# Crystals of space group Imma: calculated volume per atom and density

This table holds calculated values, not measured ones: the volume per atom and density of 10 crystals of space group Imma, obtained with PET-OMat-S+D3(BJ) in UPET. The mean atomic mass is not a result of the calculations. It follows from the formula.

| crystal | volume per atom (Å³) | density (g/cm³) | mean atomic mass (u) |
|---|---|---|---|
| Ca3GeS | 27.6 | 2.7 | 44.98 |
| Sr3SiO | 25.1 | 4.1 | 61.39 |
| TiSnS4 | 21.0 | 3.9 | 49.14 |
| MgF2 | 18.5 | 1.9 | 20.77 |
| ZrHfSi2S2 | 16.4 | 6.6 | 65.00 |
| BaPbO3 | 16.1 | 8.1 | 78.51 |
| LiBiTeO6 | 15.8 | 5.1 | 48.83 |
| Na2GaNiF7 | 12.6 | 3.7 | 27.94 |
| Na2AlNiF7 | 12.0 | 3.3 | 24.06 |
| ZnAlGaO4 | 10.1 | 5.3 | 32.30 |

On the whole, the mean atomic mass is higher where the density is higher, though not in every case. ZnAlGaO4 and TiSnS4 go against this: with 5.3 g/cm³ against 3.9 g/cm³, ZnAlGaO4 has the higher density, while its mean atomic mass (32.30 u) is lower than that of TiSnS4 (49.14 u). Compared with ZnAlGaO4, TiSnS4 has the heavier atoms and still the lower density, because its volume per atom of 21.0 Å³ exceeds the 10.1 Å³ of ZnAlGaO4. The mean density is 3.0 g/cm³ for the 3 crystals that contain fluorine and 5.1 g/cm³ for all other crystals here. Of all the crystals here, BaPbO3 has the highest density (8.1 g/cm³), while MgF2 has the lowest (1.9 g/cm³).